### Band gaps of crystals that contain gallium

The values below are calculated, not measured. They give the band gaps of 10 crystals that contain gallium, from PBE runs in Quantum ESPRESSO 7.5. The crystal structures were relaxed beforehand with LDA. The calculations do not give the mean atomic mass. We obtain it from the formula.

```
crystal,band gap (eV),mean atomic mass (u)
Ga4Sb3N (Amm2),0.00,82
GaIn2AsP2 (P-3m1),0.00,73
ZrGa6Fe6 (Immm),0.00,65
Ga4SbP3 (Amm2),0.21,62
GaIn2BiO6 (R3),1.78,60
ScGaInN3 (P2_1),2.24,45
Ga7InN8 (P3m1),1.06,45
SrGaSO2 (P4/mmm),0.00,44
AlGaIn2O6 (R3),2.43,42
GaPO4 (P3_121),4.92,27
```

Of the crystals here, 4 contain oxygen. For them the mean band gap is 2.28 eV, against 0.59 eV for the others. As a rule, the band gap is smaller where the mean atomic mass is higher. The rule does not always hold. SrGaSO2 and GaIn2BiO6 are a counterexample. With 60 u against 44 u, GaIn2BiO6 has the higher mean atomic mass. But its band gap is larger: 1.78 eV, against 0.00 eV for SrGaSO2.

Measured band gaps are usually larger than those from PBE. These calculations do not show whether all of these crystals can be made. Some of them exist only on paper.